### Electron affinity and band gap for films with (110) faces

Calculated values of electron affinity and band gap follow for 14 films with (110) faces. Method: PBE0@PBE. Program: GPAW 26.7.0. Geometries come from an earlier relaxation with PBE.

| crystal | crystal structure | film | electron affinity (eV) | band gap (eV) |
|---|---|---|---|---|
| AlP(110) | zinc blende | 5.8 Å | 4.666 | 1.8 |
| HfSiO4(110) | I4_1/amd | 4.7 Å | 3.051 | 6.5 |
| Ga5Sb3As2(110) | – | 11 Å, As at the surface | 3.760 | 1.5 |
| ZnO(110) | zinc blende | 6.5 Å | 4.208 | 3.7 |
| CdTe(110) | zinc blende | 9.4 Å | 3.426 | 2.7 |
| LiPS3(110) | C2/m | 11.3 Å | 3.548 | 4.0 |
| KI(110) | CsCl type | 6.1 Å | 1.438 | 4.8 |
| Y2Si2O7(110) | C2/m | 10.8 Å | 1.400 | 6.6 |
| InAlN2(110) | I-42d | 8.4 Å | 3.850 | 2.6 |
| ZnTe(110) | zinc blende | 8.7 Å | 2.877 | 3.3 |
| BN(110) | zinc blende | 16.6 Å | 3.294 | 4.7 |
| AlB2P3(110) | Cmc2_1 | 5.2 Å | 4.017 | 2.3 |
| SiSe2(110) | I-42d | 8.0 Å | 3.695 | 3.5 |
| SiO2(110) | I-4 | 12.5 Å | 3.550 | 6.4 |

Of the crystals listed, Y2Si2O7(110) has the largest band gap (6.6 eV). The smallest belongs to Ga5Sb3As2(110) (1.5 eV). On the whole, the band gap is smaller where the electron affinity is larger. Not every pair follows the tendency. SiO2(110) has a larger electron affinity than ZnTe(110) (3.550 eV and 2.877 eV), but its band gap is larger (6.4 eV and 3.3 eV). For LiPS3(110) and SiO2(110) the electron affinity is nearly equal, 3.548 eV against 3.550 eV, whilst the band gap is 4.0 eV against 6.4 eV. Taking the 4 crystals that contain oxygen, the band gap averages 5.8 eV, against 3.1 eV for the remainder.